### Computed Young's modulus and density of states near the Fermi level of crystals that contain yttrium

We run VASP 6.6.1 with PBEsol on 15 crystals that contain yttrium and report their calculated Young's modulus and density of states near the Fermi level in the table.

| crystal | structure | Young's modulus (GPa) | DOS within 0.2 eV of the Fermi level (states/eV per atom) |
|---|---|---|---|
| YScAs2 | P4/mmm | 135 | 0.12 |
| LaYB4C4 | P4/m | 297 | 0.19 |
| Y3TiN4 | Cmmm | 341 | 0.19 |
| YNi2P2 | I4/mmm | 235 | 0.30 |
| YTiO3 | cubic perovskite | 173 | 0.37 |
| YSi | Cmcm | 165 | 0.53 |
| YRh2 | cubic Laves | 192 | 0.56 |
| YTe | rock salt | 67 | 0.57 |
| YHg2 | P6/mmm | 92 | 0.58 |
| Y3Zn2Pd | P4/mmm | 97 | 0.69 |
| Y2C | R-3m | 72 | 0.93 |
| YGaRh3 | cubic perovskite | 92 | 0.98 |
| Y3Zn2Cu | P4/mmm | 88 | 0.98 |
| YNi3 | Cu3Au type | 155 | 1.07 |
| YPdSn | half-Heusler | 79 | 1.17 |

Of all entries, YPdSn has the highest density of states near the Fermi level, at 1.17 states/eV per atom, and YScAs2 has the lowest, at 0.12 states/eV per atom. Crystals with a higher Young's modulus mostly have a lower density of states near the Fermi level. YNi3 and YTe run against this tendency: YNi3 has the higher Young's modulus of the two (155 GPa against 67 GPa), yet its density of states near the Fermi level, 1.07 states/eV per atom, is higher than that of YTe, 0.57 states/eV per atom. YRh2 and YScAs2 likewise break the pattern. YRh2 shows the higher Young's modulus, 192 GPa compared with 135 GPa, but its density of states near the Fermi level is higher, at 0.56 states/eV per atom compared with 0.12 states/eV per atom for YScAs2.